The minimum optical phonon frequency and mean nearest-neighbour distance of crystals that contain sulfur

We calculate the minimum optical phonon frequency and mean nearest-neighbour distance of 9 crystals that contain sulfur with rVV10 in the unnamed code, and the following table reports the results.

```
crystal   structure  min. optical phonon at Γ (cm⁻¹)  mean nearest-neighbour distance (Å)
VFeP2S6          C2                             47.1                               2.1415
AsTeS2           P1                             41.4                               2.3599
SnS2           Ibam                             53.1                               2.4618
Pt2SeS3        P3m1                             34.8                               2.4629
TiSnS4         P2/m                           -107.6                               2.5002
ZrS2           R-3m                             20.0                               2.5871
Zr3Se2S4      P-3m1                             23.9                               2.6176
In2SeS       P6_3mc                             17.9                               2.6334
BiTeS2           C2                             30.9                               2.6500
```

Crystals with a larger mean nearest-neighbour distance mostly have a lower minimum optical phonon frequency. Compare BiTeS2 with TiSnS4. The mean nearest-neighbour distance of BiTeS2 is larger (2.6500 Å against 2.5002 Å), while its minimum optical phonon frequency is higher (30.9 cm⁻¹ against -107.6 cm⁻¹). For the minimum optical phonon frequency, SnS2 marks the upper end of the table at 53.1 cm⁻¹, and TiSnS4 marks the lower end at -107.6 cm⁻¹. In the table, a negative frequency denotes an imaginary one, and an imaginary frequency indicates that the structure is not stable in this form.